# Properties of crystals that contain scandium: density and volume per atom

For each of 12 crystals that contain scandium, the table records the density and volume per atom as calculated with PET-OMat-S in UPET.

```
crystal     structure  density (g/cm³)  volume per atom (Å³)
ScAlGaInN4       Imma              6.1                  10.7
Sc3Al2InN6       C2/m              5.0                  10.8
ScGaO3       P6_3/mmc              4.7                  11.4
ScAl4InN6          Cm              4.1                  12.0
Y2Sc2AlN5         R3m              5.0                  12.2
Y2Sc3N5          Immm              4.9                  12.9
ScNi6C2S2          Pm              5.5                  13.4
ScHfCu2        P4/mmm              8.5                  17.1
Sc5Si3       P6_3/mcm              3.3                  19.6
ScAuGe         P4/nmm              7.9                  22.2
ScSbTe2Se        Imm2              5.7                  29.1
Rb3ScCl6        Fm-3m              2.4                  35.1
```

- Of the crystals listed, Rb3ScCl6 has the largest volume per atom, at 35.1 Å³, and ScAlGaInN4 the smallest, at 10.7 Å³.
- The values give no sign of a systematic link between the volume per atom and the density.
- Density is the mean atomic mass divided by the volume per atom. With mass in u and volume in Å³, multiplying the quotient by 1.6605 gives the density in g/cm³.
- Among the entries, 5 crystals contain nitrogen. Their mean volume per atom is 11.7 Å³, while that of the others is 21.1 Å³.